## Computed minimum direct gap and electron affinity for films with (110) faces

The table below lists the minimum direct gap and electron affinity of 13 films with (110) faces. I calculated all values with r2SCAN+D4 in the unnamed plane-wave code.

\begin{tabular}{lrrrr}
\hline
crystal & crystal structure & film & minimum direct gap (eV) & electron affinity (eV) \\
\hline
CsCl(110) & – & 14 Å, Cl at the surface & 5.2 & 0.48 \\
Cs5I2Cl3(110) & – & 14 Å, I at the surface & 3.8 & 1.47 \\
Mg3ZnO4(110) & P4/mmm & 10.6 Å & 3.6 & 1.82 \\
MgO(110) & rock salt & 10.5 Å & 2.7 & 2.11 \\
MgF2(110) & rutile & 16.4 Å & 7.0 & 2.33 \\
MgZnO2(110) & P4/mmm & 12.7 Å & 3.5 & 2.63 \\
ZnTe(110) & zinc blende & 8.7 Å & 2.4 & 3.07 \\
BeTe(110) & zinc blende & 13.9 Å & 2.6 & 3.53 \\
GaSb(110) & zinc blende & 4.4 Å & 1.6 & 3.83 \\
AgGaS2(110) & I-42d & 18.0 Å & 1.9 & 4.23 \\
ZnCdO2(110) & P4/mmm & 9.0 Å & 2.0 & 4.35 \\
Cu2SiS3(110) & Cmc2\_1 & 5.4 Å & 1.3 & 4.55 \\
BP(110) & zinc blende & 6.4 Å & 1.8 & 5.11 \\
\hline
\end{tabular}

In most cases, the crystal with the larger electron affinity has the smaller minimum direct gap. I note an exception in MgF2(110) and Cs5I2Cl3(110): MgF2(110) has the larger electron affinity (2.33 eV, against 1.47 eV for Cs5I2Cl3(110)), while its minimum direct gap of 7.0 eV is larger than the 3.8 eV of Cs5I2Cl3(110). Likewise, ZnCdO2(110) has a larger electron affinity than GaSb(110) (4.35 eV against 3.83 eV), but I find its minimum direct gap to be larger: 2.0 eV against 1.6 eV. I find the largest minimum direct gap for MgF2(110) (7.0 eV) and the smallest for Cu2SiS3(110) (1.3 eV). Averaged over the 4 crystals that contain magnesium, the minimum direct gap is 4.2 eV. The remaining crystals average 2.5 eV.